# Films that contain oxygen: calculated minimum direct gap, ionisation energy and electron affinity

Listed below are 14 films that contain oxygen together with their minimum direct gap, ionisation energy and electron affinity, as calculated with LDA in Quantum ESPRESSO. The geometries used here come from an earlier relaxation with r2SCAN.

| crystal | crystal structure | film | minimum direct gap (eV) | ionisation energy (eV) | electron affinity (eV) |
|---|---|---|---|---|---|
| GeO2(001) | P4_12_12 | 10.8 Å | 2.133 | 8.261 | 6.137 |
| V2O5(100) | Pmmn | 3.5 Å | 2.523 | 7.988 | 5.569 |
| SnO2(001) | Fd-3m | 8.9 Å | 1.117 | 6.665 | 5.548 |
| SnSiO4(010) | P2_12_12 | 9.8 Å | 1.960 | 7.391 | 5.520 |
| TaNO(001) | P2_1/c | 10.3 Å | 1.815 | 7.253 | 5.448 |
| TaAlO4(001) | P2/c | 4.9 Å | 2.645 | 7.056 | 4.411 |
| ZrGeO4(001) | I4_1/a | 10.5 Å | 3.851 | 7.792 | 3.995 |
| Al2Ge2O7(001) | C2/c | 4.6 Å | 3.297 | 6.836 | 3.544 |
| MgO(10-10) | wurtzite | 14.3 Å | 3.058 | 5.741 | 2.831 |
| Y2O3(0001) | P-3m1 | 17.4 Å | 4.136 | 6.646 | 2.531 |
| BaGeO3(001) | P2_12_12_1 | 19.3 Å | 3.410 | 5.494 | 2.169 |
| CaSO4(001) | Cmcm | 7.0 Å | 6.063 | 7.407 | 1.962 |
| LiScO2(001) | P4_12_12 | 9.9 Å | 3.457 | 5.351 | 1.919 |
| ScOF(010) | P2_1/c | 7.7 Å | 2.770 | 4.207 | 1.437 |

As a rule, crystals with a higher ionisation energy also tend to have a larger electron affinity, though the tendency is not strict. A counterexample is provided by CaSO4(001) and SnO2(001). With an ionisation energy of 7.407 eV, CaSO4(001) lies above SnO2(001) at 6.665 eV, but its electron affinity, at 1.962 eV, is smaller than the 5.548 eV found for SnO2(001).